# Table of maximum gap near the Fermi level and distance to the site's neighbours for point defects in crystals that contain sulfur

Listed below are 18 point defects in crystals that contain sulfur with their maximum gap near the Fermi level and distance to the site's neighbours. These are calculated values, obtained with rev-vdW-DF2 in VASP 6.6.1.

```
crystal     crystal structure                                           defect  max. gap near the Fermi level (eV)  mean distance to neighbours (Å)
Mo2TeSeS2                P3m1                       As-doped, cell of 24 atoms                               0.214                            2.558
W4Se5S3                  P3m1                       As-doped, cell of 36 atoms                               0.505                            2.549
W2TeSe2S                 P3m1                                          12.5% P                               0.256                            2.392
Ge4S3O                     Pm                                           25% In                               0.435                            2.591
ZnPbS2                 P6_3mc                       Ga-doped, cell of 32 atoms                               0.639                            2.282
GeS                      Pnma  25% Br, +1.2% biaxial strain in the (100) plane                               0.338                            2.861
GaIn3Se2S2                 Pm                                         12.5% Br                               0.417                            2.831
CdPbSeS                  P3m1                       Ag-doped, cell of 36 atoms                               0.448                            2.830
HgS                    P3_221                                         8.33% Cd                               1.041                            2.510
WMoTe2S2                P-6m2                                          12.5% I                               0.279                            2.743
WMoSe2S2                   Pm                                            25% P                               0.283                            2.424
MoS2                 P6_3/mmc                       Cr-doped, cell of 24 atoms                               0.643                            2.329
PtS2                CdI2 type                        I-doped, cell of 27 atoms                               0.307                            2.730
HgPbS2                    R3m                                         12.5% As                               0.333                            2.632
HfSnS4                   P3m1                                         6.25% As                               0.509                            2.735
Ge4TeSeS2                  Pm                                          12.5% P                               0.270                            2.447
SnS2                CdI2 type                       Br-doped, cell of 27 atoms                               1.145                            2.882
Mo2Te2SeS                P3m1                       Ta-doped, cell of 24 atoms                               0.264                            2.615
```

In the table, Br-doped SnS2 has the largest maximum gap near the Fermi level and As-doped Mo2TeSeS2 the smallest maximum gap near the Fermi level, with values of 1.145 eV and 0.214 eV respectively. In this table, the maximum gap near the Fermi level and the distance to the site's neighbours do not appear to be related in any clear way. Taking separately the 5 crystals that contain tellurium, I find a mean maximum gap near the Fermi level of 0.257 eV, compared with 0.542 eV for the other crystals.